Computed substitution energy, maximum atomic spin moment, distance to the site's neighbours and change in volume per atom for silver-doped crystals

For 10 silver-doped crystals, the table gives the substitution energy, maximum atomic spin moment, distance to the site's neighbours and change in volume per atom as HSE06 calculations in the unnamed plane-wave code yield them.

| crystal | crystal structure | defect | substitution energy (eV) | max. spin moment of an atom (μB) | mean distance to neighbours (Å) | change in volume (%) |
|---|---|---|---|---|---|---|
| HfPbO3 | R3c | Ag-doped, cell of 30 atoms | 3.2 | 0.19 | 2.67 | -3.34 |
| In2S3 | R-3c | Ag-doped, cell of 40 atoms | 3.3 | 0.38 | 2.60 | -0.37 |
| SnO2 | Pbcn | Ag-doped, cell of 24 atoms | 7.9 | 0.35 | 2.07 | -0.27 |
| In2Si2O7 | C2/m | Ag-doped, cell of 33 atoms | 6.2 | 0.88 | 2.18 | -0.09 |
| MgSe | wurtzite | Ag-doped, cell of 48 atoms | 3.7 | 0.34 | 2.63 | 0.11 |
| VPt3 | Cu3Au type | Ag-doped, cell of 32 atoms | 1.1 | 1.90 | 2.78 | 0.39 |
| Al2O3 | R-3c | Ag-doped, cell of 70 atoms | 10.4 | 0.86 | 2.09 | 1.54 |
| Fe | fcc | Ag-doped, cell of 27 atoms | 1.0 | 3.22 | 2.66 | 1.84 |
| MnNiHO3 | Cmc2_1 | Ag-doped, cell of 24 atoms | 5.5 | 3.44 | 2.12 | 2.17 |
| MgWO4 | P2/c | Ag-doped, cell of 24 atoms | 7.0 | 0.57 | 2.22 | 3.72 |

The table shows a tendency for the distance to the site's neighbours to decrease as the substitution energy increases. One exception involves Ag-doped MgWO4 and Ag-doped MnNiHO3. Although Ag-doped MgWO4 has the higher substitution energy, with 7.0 eV against 5.5 eV, its distance to the site's neighbours of 2.22 Å is larger than that of Ag-doped MnNiHO3, 2.12 Å. The substitution energy ranges from 1.0 eV for Ag-doped Fe to 10.4 eV for Ag-doped Al2O3. These energies describe neutral defects, for atoms exchanged with the pure elements.